Calculations with PW91 in VASP 6.6.1 provide the densities of states near the Fermi level of the 11 crystals that contain chromium shown in the table below. Relaxation of the crystal structures was carried out in advance with PBEsol. The mean atomic mass given in the table is not a result of the calculations but follows directly from the formula.

```
crystal   structure  mean atomic mass (u)  DOS within 0.2 eV of the Fermi level (states/eV per atom)
Cr2AsP       Pmn2_1                 52.47                                                        0.9
K4CrCuS4       I222                 40.02                                                        0.5
CrNi3          R-3m                 57.02                                                        1.5
Cr2GaC     P6_3/mmc                 46.43                                                        0.8
CrRhS2O2       Cmmm                 41.84                                                        0.5
CrC         WC type                 32.00                                                        0.3
CrNi3        I4/mmm                 57.02                                                        1.0
Cr2N          P-31m                 39.33                                                        1.0
CrNi3         P-6m2                 57.02                                                        1.5
VCr3B3C        Amm2                 31.42                                                        0.7
CrNi3         Fm-3m                 57.02                                                        1.2
```

A mean density of states near the Fermi level of 1.3 states/eV per atom is found for the 4 crystals that contain nickel, as against 0.7 states/eV per atom for the rest of the table. As a rule, though with some exceptions, the crystals with a higher density of states near the Fermi level are also those with a higher mean atomic mass. Cr2N departs from this trend. Its density of states near the Fermi level is higher than that of Cr2GaC (1.0 states/eV per atom against 0.8 states/eV per atom), yet its mean atomic mass is lower (39.33 u against 46.43 u).